Films with (311) faces: mean nearest-neighbour distance, surface energy and density of states near the Fermi level

I calculated the mean nearest-neighbour distance, surface energy and density of states near the Fermi level of 12 films with (311) faces with PBEsol, using VASP, and collected the results in the following table.

```
crystal     crystal structure    film  mean nearest-neighbour distance (Å)  surface energy (J/m²)  DOS within 0.2 eV of the Fermi level (states/eV per atom)
Sr(311)                   bcc   9.4 Å                                3.926                   0.46                                                        1.5
NiSi2(311)           fluorite   8.1 Å                                2.289                   1.56                                                        0.3
Pd(311)                   fcc  10.5 Å                                2.681                   1.95                                                        2.1
Cu(311)                   fcc  10.7 Å                                2.473                   1.88                                                        0.3
Mg(311)                   fcc   9.5 Å                                3.118                   0.80                                                        0.5
Ni(311)                   fcc  11.5 Å                                2.401                   2.72                                                        1.7
Al2Pd(311)       antifluorite   8.9 Å                                2.494                   1.73                                                        0.5
Co(311)                   fcc  10.4 Å                                2.387                   2.98                                                        1.1
CoSi2(311)           fluorite   8.0 Å                                2.277                   2.34                                                        0.5
Al(311)                   fcc  10.9 Å                                2.812                   1.15                                                        0.4
La(311)                   fcc  10.8 Å                                3.505                   0.95                                                        1.7
Au(311)                   fcc  11.1 Å                                2.808                   1.20                                                        0.3
```

The highest surface energy in the table was found for Co(311), at 2.98 J/m², while the lowest surface energy was that of Sr(311), at 0.46 J/m². When the crystals were compared, those with a higher surface energy mostly had a smaller mean nearest-neighbour distance. An exception to this was Pd(311): its surface energy (1.95 J/m²) was higher than that of NiSi2(311) (1.56 J/m²), but its mean nearest-neighbour distance (2.681 Å) was larger than that of NiSi2(311) (2.289 Å).